Effective hole mass and minimum direct gap of crystals of three elements

Listed below are 12 crystals of three elements with their effective hole mass and minimum direct gap, as calculated with PBEsol in ABINIT 10.8.3. The column of mean atomic masses was obtained from the formulas, not from the calculations.

```
crystal   structure  hole mass (mₑ)  minimum direct gap (eV)  mean atomic mass (u)
YAl5N6       P4/mmm            0.22                     0.46                 25.65
YAlN2          P3m1            1.87                     2.39                 35.98
NbAsO4         Cmmm            1.59                     0.58                 38.64
Si3PbC4        Amm2            0.37                     1.17                 42.44
Ga4InN5         I-4            0.29                     1.18                 46.37
AlGa5P6          Pm            0.23                     1.49                 46.79
Al4SbAs3      P-43m            0.20                     0.64                 56.81
HfZnO3          R32            1.65                     3.52                 58.37
LiSe3I         P6_3            1.59                     1.41                 74.15
In4SeS3          Pm            0.31                     1.34                 79.30
Zn2TeSe      Pmn2_1            0.21                     0.80                 84.33
Cd2TeSe      Pmn2_1            0.12                     0.31                107.85
```

Of the crystals listed, YAlN2 had the largest effective hole mass, 1.87 mₑ, and Cd2TeSe had the smallest effective hole mass, 0.12 mₑ. The crystals with the larger effective hole mass generally also had the larger minimum direct gap. Compared with AlGa5P6, NbAsO4 had a larger effective hole mass, 1.59 mₑ against 0.23 mₑ, but a smaller minimum direct gap, 0.58 eV against 1.49 eV, contrary to the tendency.